Table of volume per atom, formation energy and lattice parameter c for crystals of space group R3m that contain sulfur

The values in the following table are the volume per atom, formation energy and lattice parameter c of 6 crystals of space group R3m that contain sulfur. I obtained them from PBEsol+D3(BJ) calculations carried out in GPAW 26.7.0.

| crystal | volume per atom (Å³) | formation energy (eV/atom) | c (Å) |
|---|---|---|---|
| MgHgS2 | 23.3 | -0.876 | 19.5920 |
| Zn2SeS | 20.1 | -0.730 | 18.8617 |
| GaInS2 | 22.4 | -0.646 | 23.0161 |
| BeHgS2 | 18.8 | -0.588 | 19.1394 |
| ZnHgS2 | 21.6 | -0.537 | 19.5549 |
| CdHgS2 | 24.4 | -0.468 | 20.0622 |

Where one crystal has a larger volume per atom than another, its lattice parameter c is usually larger too. The lattice parameter c of MgHgS2 is smaller than that of GaInS2 (19.5920 Å against 23.0161 Å), even though MgHgS2 has the larger volume per atom (23.3 Å³ against 22.4 Å³). Of the crystals listed, GaInS2 has the largest lattice parameter c, 23.0161 Å, and Zn2SeS the smallest, 18.8617 Å.